# Crystals that contain titanium: maximum zone-centre phonon frequency without LO shift and elastic constant C11

The table lists maximum zone-centre phonon frequency without LO shift and elastic constant C11 for 14 crystals that contain titanium. All values were calculated at the r2SCAN level with the unnamed code.

```
crystal           structure  max. phonon at Γ, no LO shift (cm⁻¹)  C11 (GPa)
Ti2Al5Mo             P4/mmm                                354.65      183.0
TiMoN                   R3m                                580.43      413.9
TiAlPt2                P4mm                                310.69      204.0
ZrTi2NbN4              P4mm                                606.43      497.1
TiAlCuW               F-43m                                296.75      206.2
ZrTiC2             I4_1/amd                                614.36      475.0
TiCu                 P4/mmm                                240.35      113.0
TiB2                 P6/mmm                                891.99      679.4
TiMo2             CdI2 type                                251.11      305.6
CaTiO3     cubic perovskite                                589.27      372.4
Ti3Ru2               I4/mmm                                332.17      398.3
Ti3AlGe               Pm-3m                                492.06      267.5
TiAl2Rh               P-6m2                                347.89      208.2
TiTaGe2                R-3m                                276.30      214.9
```

In this table, maximum zone-centre phonon frequency without LO shift and elastic constant C11 tend to rise together. Compare Ti2Al5Mo (maximum zone-centre phonon frequency without LO shift 354.65 cm⁻¹, elastic constant C11 183.0 GPa) with TiMo2 (maximum zone-centre phonon frequency without LO shift 251.11 cm⁻¹, elastic constant C11 305.6 GPa). Here the crystal with the higher maximum zone-centre phonon frequency without LO shift has the lower elastic constant C11. The highest maximum zone-centre phonon frequency without LO shift in the table belongs to TiB2, at 891.99 cm⁻¹. The lowest belongs to TiCu, at 240.35 cm⁻¹.